# Calculated defect formation energy and outward shift of the neighbours of point defects in crystals that contain selenium

For 14 point defects in crystals that contain selenium, we calculated the defect formation energy and outward shift of the neighbours with PBEsol, using GPAW, and the results are collected in the table below.

| crystal | crystal structure | defect | defect formation energy (eV) | mean outward shift of neighbours (Å) |
|---|---|---|---|---|
| Ga2Cu2SeS3 | C2 | Cu-on-Ga antisite, cell of 32 atoms | 1.316 | -0.054 |
| Ge2SeS | – | Ge-on-Se antisite, sheet, cell of 32 atoms | 2.062 | -0.107 |
| SnSeS | R3m | Se-on-Sn antisite (site 2 of 2), cell of 24 atoms | 1.723 | -0.039 |
| Al2TeSe | – | Se-on-Te antisite, sheet, cell of 36 atoms | -0.870 | -0.071 |
| SeS | C2 | Se-on-S antisite (site 2 of 2), cell of 24 atoms | -0.141 | 0.044 |
| Pb2SeS | R-3m | Pb-on-Se antisite, cell of 28 atoms | 2.835 | 0.061 |
| Ge3Sn3TeSe5 | P3m1 | Sn vacancy (site 1 of 3), cell of 35 atoms | 0.890 | 0.053 |
| Ta2Se5 | Pbam | Se vacancy (site 1 of 3), cell of 27 atoms | 2.803 | 0.062 |
| CuSe2 | Pa-3 | Se-on-Cu antisite, cell of 24 atoms | 0.887 | 0.142 |
| ZnIn2Se4 | I-4 | In-on-Zn antisite, cell of 35 atoms | 0.966 | 0.158 |
| Cu3Se2 | P-42_1m | Cu vacancy (7-fold site), cell of 29 atoms | 0.452 | -0.062 |
| BiSb3Te3Se3 | – | Se-on-Te antisite (site 3 of 3), sheet, cell of 20 atoms | -0.181 | -0.027 |
| FeSe2 | Pnnm | Se-on-Fe antisite, cell of 24 atoms | 5.062 | 0.209 |
| Zn4Te3Se | Amm2 | Te vacancy (site 2 of 2), cell of 31 atoms | 3.021 | -0.240 |

The outward shift of the neighbours does not follow the defect formation energy in any evident way across this set. The mean outward shift of the neighbours is -0.071 Å among the 4 crystals that contain tellurium and 0.041 Å among the rest.

Energies of the neutral defects are given relative to the pure elements, with which atoms are exchanged.